# Calculated surface energy, electron affinity, mean nearest-neighbour distance and ionisation energy of films with (110) faces

In this table you will find 13 films with (110) faces. I computed their surface energy, electron affinity, mean nearest-neighbour distance and ionisation energy with LDA, running SIESTA.

```
crystal       crystal structure    film  surface energy (J/m²)  electron affinity (eV)  mean nearest-neighbour distance (Å)  ionisation energy (eV)
CuBr(110)           zinc blende  10.1 Å                   0.18                     4.2                                2.390                   5.379
InCuSe2(110)              I-42d   4.1 Å                   0.50                     4.3                                2.431                   5.543
InCuTe2(110)              I-42d   8.7 Å                   0.50                     4.0                                2.578                   4.846
InSb(110)           zinc blende  13.7 Å                   0.55                     4.0                                2.798                   4.595
GaSb(110)           zinc blende   4.3 Å                   0.57                     3.9                                2.597                   4.869
GaCuSe2(110)              I-42d   7.9 Å                   0.59                     4.1                                2.364                   5.340
CdS(110)            zinc blende  18.5 Å                   0.60                     4.6                                2.477                   6.048
GaAs(110)           zinc blende   8.0 Å                   0.80                     4.1                                2.433                   5.104
CaTe(110)             rock salt  20.0 Å                   0.83                     2.9                                3.071                   4.205
MgF2(110)                rutile  13.1 Å                   0.94                     3.1                                1.943                   8.983
SrSe(110)             rock salt  19.7 Å                   0.97                     2.1                                3.023                   3.914
ScInN2(110)              P4/mmm   4.6 Å                   1.22                     3.9                                2.169                   4.016
SnO2(110)                rutile  13.5 Å                   1.33                     7.1                                2.035                   7.769
```

Broadly, I see electron affinity and ionisation energy rising and falling together here, in the sense that a larger electron affinity tends to come with a higher ionisation energy. Not every pair fits. For GaAs(110) and MgF2(110) the electron affinity is 4.1 eV and 3.1 eV, the ionisation energy 5.104 eV and 8.983 eV, so GaAs(110) has the lower ionisation energy in spite of its larger electron affinity. Of the crystals in the table, SnO2(110) has the largest electron affinity (7.1 eV) and SrSe(110) the smallest (2.1 eV).